## Notes on films with (11-20) faces: electron affinity, band gap and ionisation energy

The following 11 films with (11-20) faces were calculated with PBE0@PBE. The program was GPAW 26.7.0. The table shows their electron affinity, band gap and ionisation energy. The geometries were not relaxed with the same method. They had been relaxed with PBE in advance.

| crystal | crystal structure | film | electron affinity (eV) | band gap (eV) | ionisation energy (eV) |
|---|---|---|---|---|---|
| CdHgS2(11-20) | R3m | 8.4 Å | 4.2 | 2.616 | 6.81 |
| MgZnCdTe3(11-20) | P3m1 | 9.1 Å | 3.1 | 3.203 | 6.35 |
| ZnSiN2(11-20) | R3m | 6.2 Å | 3.6 | 3.442 | 7.03 |
| Ga2AsP(11-20) | R3m | 6.0 Å | 4.3 | 1.667 | 5.93 |
| ZnCdSe2(11-20) | P3m1 | 8.4 Å | 3.6 | 3.237 | 6.86 |
| NaYS2(11-20) | R-3m | 4.0 Å | 1.9 | 4.885 | 6.74 |
| CdTe(11-20) | wurtzite | 11.7 Å | 3.5 | 2.719 | 6.20 |
| La2SO2(11-20) | P-3m1 | 6.1 Å | 1.0 | 4.090 | 5.09 |
| BeCdTeSe(11-20) | P3m1 | 12.5 Å | 3.4 | 2.985 | 6.34 |
| NaBiF4(11-20) | R-3m | 8.2 Å | 1.7 | 6.579 | 8.23 |
| BaMg2P2(11-20) | P-3m1 | 13.2 Å | 2.1 | 2.773 | 4.87 |

The band gap and the electron affinity tend to move in opposite directions. Where the band gap is larger, the electron affinity is mostly smaller. Not every pair follows this. ZnSiN2(11-20) has a band gap of 3.442 eV, and BaMg2P2(11-20) one of 2.773 eV. The electron affinity of ZnSiN2(11-20) is larger, however, at 3.6 eV compared with 2.1 eV.

The same holds for ZnCdSe2(11-20) and BeCdTeSe(11-20). The band gap of ZnCdSe2(11-20) is 3.237 eV, and that of BeCdTeSe(11-20) is 2.985 eV. Thus ZnCdSe2(11-20) has the larger band gap. Its electron affinity of 3.6 eV is nevertheless larger than the 3.4 eV of BeCdTeSe(11-20). We may divide the table into two groups. The 5 crystals that contain cadmium have a mean electron affinity of 3.6 eV. The others have one of 2.4 eV. The electron affinity spans a range from 1.0 eV for La2SO2(11-20) to 4.3 eV for Ga2AsP(11-20). The crystals CdTe(11-20) and BaMg2P2(11-20) have almost equal band gap (2.719 eV and 2.773 eV). Yet their electron affinity is clearly different (3.5 eV and 2.1 eV).